## Electron affinity, ionisation energy and minimum direct gap of sheets that contain oxygen

The electron affinity, ionisation energy and minimum direct gap in the following table were computed in the unnamed plane-wave code with PBE+D3(BJ), for 10 sheets that contain oxygen.

| crystal | form | electron affinity (eV) | ionisation energy (eV) | minimum direct gap (eV) |
|---|---|---|---|---|
| Bi2S2O | 2 layers | 4.36 | 5.025 | 0.691 |
| NbI2O | 3 layers | 4.43 | 5.196 | 0.767 |
| WMoO4 | single layer | 5.34 | 6.507 | 1.749 |
| Sn2PbO3 | 2 layers | 3.06 | 4.118 | 1.942 |
| MgSn2O3 | single layer | 2.62 | 4.772 | 2.252 |
| PbO | 3 layers | 2.49 | 4.679 | 2.409 |
| LaYI2O2 | 2 layers | 2.80 | 6.343 | 3.593 |
| LiHO | 2 layers | 1.09 | 4.998 | 3.913 |
| As2O3 | single layer | 1.81 | 6.065 | 4.320 |
| AlHO2 | 4 layers | 1.25 | 5.752 | 4.499 |

The smallest minimum direct gap belongs to Bi2S2O, at 0.691 eV. The largest belongs to AlHO2, at 4.499 eV. As a rule, a larger minimum direct gap goes with a smaller electron affinity in this table, with some exceptions. Compare WMoO4 and Bi2S2O: the minimum direct gap is larger for WMoO4 (1.749 eV, against 0.691 eV), but the electron affinity is larger (5.34 eV, against 4.36 eV).